We calculated the densities of 12 crystals that contain niobium with r2SCAN, using VASP. The results are shown in the table below. We should keep in mind that the mean atomic mass is not a calculated result. It is simply read off from the formula.

| crystal | structure | mean atomic mass (u) | density (g/cm³) |
|---|---|---|---|
| Nb2V2N5 | Cm | 39.7 | 6.402 |
| TiNbIr2O8 | Cmmm | 54.4 | 8.204 |
| Ba2NbBiO6 | I4/m | 67.3 | 7.084 |
| Ta2NbGe6 | C222 | 99.0 | 10.226 |
| Nb5MoP3C3 | P3m1 | 57.5 | 7.106 |
| Nb4CN2 | I4/mmm | 58.8 | 8.035 |
| TaNbW2As8 | Cm | 103.4 | 9.768 |
| TaNb2VO10 | Amm2 | 41.3 | 4.207 |
| TaNbAs2 | Pmm2 | 105.9 | 10.054 |
| Nb15In | Pm-3m | 94.3 | 8.604 |
| Ti3Nb2MoN6 | P4/mmm | 42.5 | 6.995 |
| Ta5NbC3 | P31m | 114.9 | 13.737 |

There is a tendency in the table: where the mean atomic mass is higher, the density is usually higher as well. It is a tendency, not a strict law, so some crystals may not follow it. Ba2NbBiO6 does not follow this pattern. Its mean atomic mass of 67.3 u is higher than the 54.4 u of TiNbIr2O8, yet its density, 7.084 g/cm³, is lower than that of TiNbIr2O8 (8.204 g/cm³). The atoms of Ba2NbBiO6 each take up 15.8 Å³, compared with 11.0 Å³ for TiNbIr2O8. This is why Ba2NbBiO6 is the less dense crystal even though its atoms are heavier. Density equals the mean atomic mass divided by the volume per atom, and here the larger volume wins. One point to remember is that some of these crystals exist only on paper. Calculations of this kind do not show whether they can all be made.